Calculated degrees of spin polarisation near the Fermi level for crystals that contain strontium

The rows hold 12 crystals that contain strontium. Their degrees of spin polarisation near the Fermi level are calculated values, obtained with r2SCAN in the unnamed plane-wave code. Before these calculations, each structure was relaxed with PBEsol. Mean atomic masses follow from the formulas. They are not results of the calculations.

\begin{tabular}{lrrr}
\hline
crystal & structure & mean atomic mass (u) & degree of spin polarisation (\%) \\
\hline
SrRuO3 & Imma & 47 & 98.94 \\
Sr2RuGeO6 & I4/m & 44 & 99.87 \\
Sr3Fe2O5 & Immm & 45 & 43.91 \\
SrRuS3 & Imma & 57 & 83.63 \\
SrVBi2 & I4/mmm & 139 & 78.00 \\
SrCaRu2O6 & P4/mmm & 43 & 71.90 \\
SrRuO3 & I4/mcm & 47 & 94.39 \\
SrRuO3 & cubic perovskite & 47 & 66.77 \\
Sr2NbRuO6 & I4/m & 47 & 99.83 \\
Sr2TiRuO6 & I4/m & 42 & 100.00 \\
Sr2TiFeO6 & P4/mmm & 37 & 24.83 \\
SrHfTi2O6 & R32 & 46 & 72.96 \\
\hline
\end{tabular}

The degree of spin polarisation near the Fermi level ranges from 24.83 % for Sr2TiFeO6 to 100.00 % for Sr2TiRuO6. Across these rows, degree of spin polarisation near the Fermi level and mean atomic mass vary without a clear pattern. The mean degree of spin polarisation near the Fermi level is 89.42 % for the 8 crystals that contain ruthenium, and 54.92 % for the rest.